## Computed Young's modulus and Debye temperature for crystals that contain carbon

Calculated with MACE-MPA-0 in MACE, the Young's modulus and Debye temperature of 12 crystals that contain carbon are collected in the table below.

| crystal | structure | Young's modulus (GPa) | elastic Debye temperature (K) |
|---|---|---|---|
| TiCrAlC | P3m1 | 269.3 | 690.6 |
| TiTa3C4 | Pm-3m | 551.7 | 637.6 |
| Hf2TaC2N | P-3m1 | 480.9 | 549.4 |
| Hf5C2N3 | C2/m | 454.3 | 535.5 |
| TaNb2CN2 | P3m1 | 339.8 | 531.3 |
| NbVSiC | P4/mmm | 215.2 | 528.6 |
| In2Fe9GeC3 | P-3m1 | 257.0 | 514.6 |
| Zr4SeC2S | P-6m2 | 247.1 | 513.0 |
| Ta3Nb3CN5 | Pm | 259.7 | 440.0 |
| TaNbC2 | Pmm2 | 240.7 | 426.1 |
| TiNb2GeC4 | P3m1 | 92.8 | 347.4 |
| Hf6CO | P312 | 163.5 | 281.1 |

Among these crystals, TiTa3C4 has the highest Young's modulus, at 551.7 GPa, while TiNb2GeC4 has the lowest, at 92.8 GPa. Where the Young's modulus is higher, the Debye temperature is usually higher too. With a Young's modulus of 259.7 GPa, Ta3Nb3CN5 exceeds NbVSiC (215.2 GPa) in this respect, yet the Debye temperature of Ta3Nb3CN5, 440.0 K, is lower than that of NbVSiC, 528.6 K. Averaged over the 5 crystals that contain tantalum, the Young's modulus comes to 374.6 GPa. For the others the mean is 242.7 GPa.